# Distance to the site's neighbours, change in volume per atom, maximum gap near the Fermi level and substitution energy calculated for zinc-doped crystals

We calculated the distance to the site's neighbours, change in volume per atom, maximum gap near the Fermi level and substitution energy of 10 zinc-doped crystals with LDA in VASP 6.6.1. The results are collected in the table.

| crystal | crystal structure | defect | mean distance to neighbours (Å) | change in volume (%) | max. gap near the Fermi level (eV) | substitution energy (eV) |
|---|---|---|---|---|---|---|
| GaIn5P6 | Pm | Zn-doped, cell of 24 atoms | 2.347 | -2.291 | 0.726 | 0.52 |
| AlInAsP | R3m | Zn-doped, cell of 28 atoms | 2.373 | -2.109 | 0.783 | 0.21 |
| GaInN2 | P3m1 | Zn-doped, cell of 36 atoms | 1.990 | -1.849 | 0.512 | 0.88 |
| ScIn3O6 | R3 | Zn-doped, cell of 40 atoms | 2.109 | -1.064 | 2.235 | 2.64 |
| ScAl5N6 | R3 | Zn-doped, cell of 48 atoms | 2.005 | -0.609 | 3.619 | 4.76 |
| Al4InSbAs4 | Imm2 | Zn-doped, cell of 30 atoms | 2.518 | -0.514 | 0.756 | 0.79 |
| Al2AsP | P3m1 | Zn-doped, cell of 36 atoms | 2.401 | -0.320 | 0.821 | 1.22 |
| GaIn2AsP2 | P3m1 | Zn-doped, cell of 24 atoms | 2.411 | -0.308 | 0.482 | 0.77 |
| GaAlN2 | P3m1 | Zn-doped, cell of 36 atoms | 1.981 | 0.210 | 2.930 | 2.64 |
| CsAlO2 | Fd-3m | Zn-doped, cell of 32 atoms | 1.898 | 0.341 | 4.396 | 6.62 |

Crystals with a larger maximum gap near the Fermi level mostly have a higher substitution energy as well. The tendency fails for Zn-doped AlInAsP and Zn-doped GaInN2. Although Zn-doped AlInAsP has the larger maximum gap near the Fermi level, 0.783 eV against 0.512 eV, its substitution energy of 0.21 eV is lower than the 0.88 eV of Zn-doped GaInN2. Among these crystals, the maximum gap near the Fermi level is largest for Zn-doped CsAlO2, at 4.396 eV, and smallest for Zn-doped GaIn2AsP2, at 0.482 eV.